# Computed distance to the site's neighbours and change in volume per atom of point defects in crystals that contain tin

Let's start with the table. It holds the distance to the site's neighbours and change in volume per atom of 13 point defects in crystals that contain tin, all computed with PBE in the unnamed code.

| crystal | crystal structure | defect | mean distance to neighbours (Å) | change in volume (%) |
|---|---|---|---|---|
| SnPbSeS | R3m | 25% N | 2.82 | -2.7 |
| Si3Ge3Sn2 | Cm | Al-doped, cell of 32 atoms | 2.51 | -1.2 |
| SnPb4Te2S3 | Fmm2 | Sb-doped, cell of 30 atoms | 3.14 | 1.5 |
| SnC | R3m | 5% B | 2.23 | 0.7 |
| ZnSnO3 | C2/m | Ga-doped, cell of 30 atoms | 1.90 | 1.6 |
| Si2Ge3Sn | Cm | Al-doped, cell of 36 atoms | 2.51 | 0.1 |
| LaNi2SiSn | I4mm | Ga-doped, cell of 25 atoms | 2.56 | 1.1 |
| Si5Ge3SnC3 | Cm | 8.33% P | 2.38 | -0.3 |
| BeCdSn2P4 | I-4 | Ga-doped, cell of 32 atoms | 2.40 | -1.7 |
| MgRuSn4 | I4/mcm | Zn-doped, cell of 24 atoms | 2.96 | -0.7 |
| NaSnP | P6_3mc | Bi-doped, cell of 24 atoms | 2.70 | 1.7 |
| Mg2SiSnO6 | R3 | Ge-doped, cell of 70 atoms | 1.93 | 0.8 |
| Si7Sn | R3 | 25% Al | 2.50 | -1.1 |

Sorting by distance to the site's neighbours tells you little about the change in volume per atom. The two don't follow each other in any obvious way in this set. The change in volume per atom is largest for Bi-doped NaSnP (1.7 %) and smallest for SnPbSeS with 25% N (-2.7 %).